### Table of band gap and effective electron mass for crystals of four elements

Scope: 7 crystals of four elements. Quantities: band gap and effective electron mass. Method: r2SCAN, run in VASP. The crystal structures were relaxed beforehand with a different method, PBEsol. Unlike the other columns, the mean atomic mass is fixed by the formula alone.

\begin{tabular}{lrrrr}
\hline
crystal & structure & mean atomic mass (u) & band gap (eV) & electron mass (mₑ) \\
\hline
Nb4Co4SiGe3 & P-43m & 71 & 1.23 & 0.25 \\
TiSnPb2S6 & Amm2 & 77 & 1.32 & 1.10 \\
AgAuRe2O8 & I-4 & 67 & 1.38 & 0.90 \\
LiCr4SbO8 & I-4m2 & 33 & 1.51 & 0.82 \\
YAlInN3 & P3m1 & 45 & 2.06 & 0.47 \\
Li5AgSO2 & P4/mmm & 23 & 2.81 & 0.81 \\
BaHfAl2O6 & R32 & 47 & 3.75 & 0.59 \\
\hline
\end{tabular}

The mean atomic mass and the band gap tend to move in opposite directions. Where the mean atomic mass is higher, the band gap is mostly smaller. The tendency does not hold for BaHfAl2O6 and LiCr4SbO8. Although BaHfAl2O6 has the higher mean atomic mass, 47 u against 33 u, its band gap of 3.75 eV is larger than the 1.51 eV of LiCr4SbO8.

The extremes of band gap are 3.75 eV for BaHfAl2O6 and 1.23 eV for Nb4Co4SiGe3. For the 4 crystals that contain oxygen, the mean band gap is 2.36 eV, compared with 1.54 eV for the others.